### Computed density and bulk modulus of crystals that contain nitrogen

For 15 crystals that contain nitrogen, the table gives the density and bulk modulus, as calculated with MACE-MPA-0 in MACE.

| crystal | structure | density (g/cm³) | bulk modulus (GPa) |
|---|---|---|---|
| Al4P3N | Amm2 | 2.51 | 98 |
| Sc3AlN | Pm-3m | 3.41 | 105 |
| Sc3AlN4 | P-6m2 | 3.58 | 164 |
| Sc3AlN4 | Pmmm | 4.18 | 214 |
| Sc3AlGaN5 | Cm | 4.74 | 195 |
| AlGa2N3 | Cmc2_1 | 5.08 | 163 |
| TiCdN2 | I-42d | 5.54 | 141 |
| ScInN2 | P4/nmm | 6.35 | 165 |
| TiInN2 | C2/m | 6.93 | 187 |
| Ga4InN5 | R-3m | 7.45 | 196 |
| Nb4CN3 | Fmm2 | 7.97 | 360 |
| Nb6CN2 | P-3m1 | 8.00 | 241 |
| Zr3Hf3C2N2 | R3 | 9.73 | 201 |
| Lu3GaN4 | Pm-3m | 10.73 | 192 |
| VWN2 | Imm2 | 11.61 | 335 |

The density is highest for VWN2 (11.61 g/cm³) and lowest for Al4P3N (2.51 g/cm³). In most cases, the crystal with the higher density also has the higher bulk modulus. An exception: the density of TiInN2 is higher than that of Sc3AlN4 (Pmmm) (6.93 g/cm³ against 4.18 g/cm³), but its bulk modulus is lower (187 GPa against 214 GPa). A further counterexample is ScInN2 compared with Sc3AlGaN5. Its density is higher (6.35 g/cm³ against 4.74 g/cm³), and its bulk modulus is nevertheless lower (165 GPa against 195 GPa). Of the crystals, 6 contain aluminium. Their mean density is 3.92 g/cm³, against 8.26 g/cm³ for the others. Though Nb4CN3 and Nb6CN2 differ little in density (7.97 g/cm³ against 8.00 g/cm³), their bulk moduli differ clearly (360 GPa against 241 GPa).